The table below lists the maximum gap near the Fermi level, distance to the site's neighbours and change in volume per atom of 7 tungsten-doped crystals, calculated with r2SCAN in VASP 6.6.1.

\begin{tabular}{lrrrrr}
\hline
crystal & crystal structure & defect & max. gap near the Fermi level (eV) & mean distance to neighbours (Å) & change in volume (\%) \\
\hline
InN & wurtzite & W-doped, cell of 36 atoms & 0.24 & 1.9096 & 1.056 \\
SrTiO3 & I4/mcm & W-doped, cell of 40 atoms & 1.96 & 1.9403 & 0.979 \\
YNbO4 & P2/c & W-doped, cell of 24 atoms & 2.97 & 1.9098 & 0.048 \\
Cs2ReCl6 & Fm-3m & W-doped, cell of 36 atoms & 1.01 & 2.3920 & -0.005 \\
TaNbO5 & Immm & W-doped, cell of 28 atoms & 2.18 & 1.9464 & -0.503 \\
ZrO2 & P4\_2/nmc & W-doped, cell of 24 atoms & 2.62 & 2.0083 & -1.613 \\
LiIO3 & P6\_3 & W-doped, cell of 30 atoms & 3.65 & 1.7985 & -1.739 \\
\hline
\end{tabular}

Of all entries, W-doped InN has the largest change in volume per atom, at 1.056 %, while W-doped LiIO3 has the smallest change in volume per atom, at -1.739 %. Where a crystal has a larger maximum gap near the Fermi level than another, its change in volume per atom is in most cases smaller. Exceptions exist, such as W-doped YNbO4 compared with W-doped TaNbO5. The maximum gap near the Fermi level of W-doped YNbO4 (2.97 eV) is larger than that of W-doped TaNbO5 (2.18 eV), but its change in volume per atom (0.048 %) is larger than -0.503 %.